All values in the table were calculated with PET-OMAD-S using UPET 0.3.1. They cover the Poisson's ratio, transverse speed of sound and formation energy of 9 crystals of four elements.

```
crystal             Poisson's ratio  transverse speed of sound (km/s)  formation energy (eV/atom)
BaSrLi2P2 (Imm2)               0.20                             2.919                      -0.955
BaSrAlGa3 (P3m1)               0.22                             2.375                      -0.421
SrCaCd4P4 (C2/m)               0.24                             2.574                      -0.600
YSc2In3N6 (I4mm)               0.25                             3.998                      -0.886
Ti2MoCN2 (I4/mmm)              0.25                             4.831                      -1.233
AlInCdSe4 (I-4)                0.27                             1.854                      -0.653
Ga2In2SbAs3 (Pmm2)             0.29                             2.181                      -0.189
ZnCd3HgSe5 (Cc)                0.36                             1.666                      -0.509
Ta2Zn3CdN6 (C2)                0.38                             1.708                      -0.435
```

Where the formation energy is higher, the transverse speed of sound is usually lower. Ga2In2SbAs3 and ZnCd3HgSe5 do not follow this: Ga2In2SbAs3 has the higher formation energy (-0.189 eV/atom against -0.509 eV/atom), but its transverse speed of sound is higher (2.181 km/s against 1.666 km/s). Splitting the table into the 3 crystals that contain nitrogen and the rest gives mean formation energies of -0.851 eV/atom and -0.554 eV/atom. The formation energy ranges from -1.233 eV/atom for Ti2MoCN2 to -0.189 eV/atom for Ga2In2SbAs3.